We calculate the net spin moment per atom and volume per atom of 11 crystals that contain vanadium with PBE+U in VASP, and the following table reports the results.

| crystal | structure | net moment per atom (μB) | volume per atom (Å³) |
|---|---|---|---|
| NbV3Ag2O8 | Cc | 0.00 | 12.5 |
| Na2V3CrO8 | P1 | 0.00 | 12.1 |
| Li3V2SbO6 | C2/m | 0.00 | 10.3 |
| TiVO3 | R3c | 0.00 | 10.8 |
| Na2CaV2O7 | I4/mmm | 0.00 | 11.9 |
| Ba3VIr2O9 | P6_3/mmc | 0.07 | 13.6 |
| V2Cu6O7 | P2_1/c | 0.13 | 12.6 |
| V3FeHgO10 | C2/m | 0.27 | 14.1 |
| V2MnP4O14 | P-1 | 0.43 | 12.3 |
| VTl2CoF7 | Imma | 0.46 | 16.3 |
| GdVTlO4 | Pnma | 1.14 | 15.3 |

Crystals with a larger volume per atom mostly have a larger net spin moment per atom as well. One exception concerns Ba3VIr2O9 and V2MnP4O14: Ba3VIr2O9 has the larger volume per atom, 13.6 Å³ compared with 12.3 Å³, but its net spin moment per atom, 0.07 μB, is smaller than the 0.43 μB of V2MnP4O14.